Formation energy and mean nearest-neighbour distance for crystals of space group Cmcm, as calculated

Calculations with LDA in GPAW give the formation energy and mean nearest-neighbour distance for the 12 crystals of space group Cmcm in the table below. The mean atomic mass is fixed by the composition, so it is given here without any calculation.

<table>
<tr><th>crystal</th><th>formation energy (eV/atom)</th><th>mean nearest-neighbour distance (Å)</th><th>mean atomic mass (u)</th></tr>
<tr><td>ZrPt</td><td>−1.10</td><td>2.727</td><td>143.15</td></tr>
<tr><td>Re3B</td><td>−0.22</td><td>2.205</td><td>142.36</td></tr>
<tr><td>Y3NbO7</td><td>−3.75</td><td>2.054</td><td>42.87</td></tr>
<tr><td>TiSi2</td><td>−0.67</td><td>2.470</td><td>34.68</td></tr>
<tr><td>Li4GeO4</td><td>−2.22</td><td>1.838</td><td>18.27</td></tr>
<tr><td>HfPt</td><td>−1.11</td><td>2.699</td><td>186.79</td></tr>
<tr><td>VB</td><td>−0.89</td><td>1.983</td><td>30.88</td></tr>
<tr><td>SrSi</td><td>−0.54</td><td>2.820</td><td>57.85</td></tr>
<tr><td>CaSn</td><td>−0.74</td><td>3.019</td><td>79.39</td></tr>
<tr><td>GaRe3</td><td>0.08</td><td>2.598</td><td>157.09</td></tr>
<tr><td>VGa</td><td>−0.16</td><td>2.480</td><td>60.33</td></tr>
<tr><td>SrCaZnN2</td><td>−0.87</td><td>2.042</td><td>44.22</td></tr>
</table>

As a rule of thumb, a larger mean nearest-neighbour distance goes with a higher mean atomic mass in this table, with some exceptions. One exception: SrSi has a larger mean nearest-neighbour distance than Re3B (2.820 Å against 2.205 Å), while its mean atomic mass is lower (57.85 u against 142.36 u). CaSn and HfPt also go against the tendency. Although CaSn has the larger mean nearest-neighbour distance (3.019 Å compared with 2.699 Å), its mean atomic mass (79.39 u) is lower than that of HfPt (186.79 u). The mean nearest-neighbour distance ranges from 1.838 Å for Li4GeO4 up to 3.019 Å for CaSn.